### Maximum atomic spin moment and formation energy across crystals of space group P3m1

This entry collects the maximum atomic spin moment and formation energy of 12 crystals of space group P3m1. All values come from PBE calculations run in VASP.

| crystal | max. spin moment of an atom (μB) | formation energy (eV/atom) |
|---|---|---|
| NbCr3Be8 | 0.00 | -0.19 |
| TiV4CN4 | 0.46 | -0.98 |
| Al3CoNiIr | 0.59 | -0.71 |
| TiRu6Si3Ge3 | 0.65 | -0.24 |
| AlCo2Ag2Bi | 1.42 | 0.18 |
| Al7Co2Ni2Cu4 | 1.50 | -0.15 |
| VSnPbC | 1.51 | 0.75 |
| Co6Ni5Rh | 1.70 | 0.03 |
| Co10NiIr | 1.72 | 0.04 |
| Co3Cu2Pd | 1.78 | 0.10 |
| LaFeO3 | 3.91 | -2.09 |
| EuSiN2 | 6.51 | -0.62 |

Whatever the formation energy, the maximum atomic spin moment varies without any evident dependence on it in this set. At 6.51 μB, the maximum atomic spin moment of EuSiN2 is the largest listed, whereas that of NbCr3Be8, at 0.00 μB, is the smallest.